## Calculated volume per atom and density of crystals of two elements

Listed here are volume per atom and density for 8 crystals of two elements. The values were obtained from calculations with PBE in the unnamed plane-wave code. The mean atomic mass was obtained from the formula, not from the calculations.

```
crystal	structure	volume per atom (Å³)	mean atomic mass (u)	density (g/cm³)
BF	Cmme	11.6	15	2.12
GaB2	P6_3/mmc	11.1	30	4.54
NaTi2	P6/mmm	20.0	40	3.28
Sc4Al	R-3m	22.4	41	3.07
Si2Se	P4_2/mmc	33.6	45	2.23
ZnS	rock salt	16.6	49	4.87
WC3	Pmm2	10.1	55	9.06
PtC	CsCl type	11.1	104	15.53
```

The largest volume per atom in the table is found for Si2Se (33.6 Å³), the smallest for WC3 (10.1 Å³). Where the density is higher, the volume per atom is usually smaller. Not all crystals follow this pattern. For NaTi2, the density is 3.28 g/cm³ and thus higher than the 2.12 g/cm³ of BF, while the volume per atom of NaTi2 (20.0 Å³) is larger than that of BF (11.6 Å³). NaTi2 is denser than BF although its volume per atom is larger. This is explained by its heavier atoms: the mean atomic mass is 40 u for NaTi2 against 15 u for BF. Since density is mean atomic mass divided by volume per atom, the heavier atoms outweigh the larger volume.